# Table of distance to the site's neighbours and substitution energy for mercury-doped crystals

These are calculated values, not measured ones: distance to the site's neighbours and substitution energy for 8 mercury-doped crystals, computed with MACE-MPA-0 using MACE 0.3.16.

| crystal | crystal structure | defect | mean distance to neighbours (Å) | substitution energy (eV) |
|---|---|---|---|---|
| AlGaO3 | – | Hg-doped, sheet, cell of 35 atoms | 2.1831 | 4.004 |
| Al3GaO6 | R3 | Hg-doped, cell of 40 atoms | 2.2578 | 6.006 |
| Al2Ga3InN6 | P3m1 | Hg-doped, cell of 36 atoms | 2.2735 | 5.858 |
| Sc3GaN4 | R-3m | Hg-doped, cell of 32 atoms | 2.3185 | 3.817 |
| Sc3InN4 | Pmm2 | Hg-doped, +2% biaxial strain in the (001) plane, cell of 32 atoms | 2.3649 | 6.383 |
| GaAs | zinc blende | Hg-doped, cell of 32 atoms | 2.6231 | 1.174 |
| Li2AlPd | F-43m | Hg-doped, cell of 32 atoms | 2.7512 | 0.535 |
| Zn4CdTe4Se | Imm2 | Hg-doped, cell of 50 atoms | 2.7970 | 0.750 |

Of all entries, Hg-doped Sc3InN4 has the highest substitution energy (6.383 eV), while the substitution energy of Hg-doped Li2AlPd is lowest (0.535 eV). The substitution energy and the distance to the site's neighbours tend to move in opposite directions in this table. Compare Hg-doped Sc3InN4 with Hg-doped AlGaO3: at 6.383 eV against 4.004 eV, the substitution energy of Hg-doped Sc3InN4 is higher, while its distance to the site's neighbours of 2.3649 Å is larger than the 2.1831 Å of Hg-doped AlGaO3. Split the table into the 3 crystals that contain nitrogen and the others: the mean substitution energy is 5.353 eV for the first group and 2.494 eV for the second.

These are neutral defects, and the energies assume exchange of atoms with the pure elements.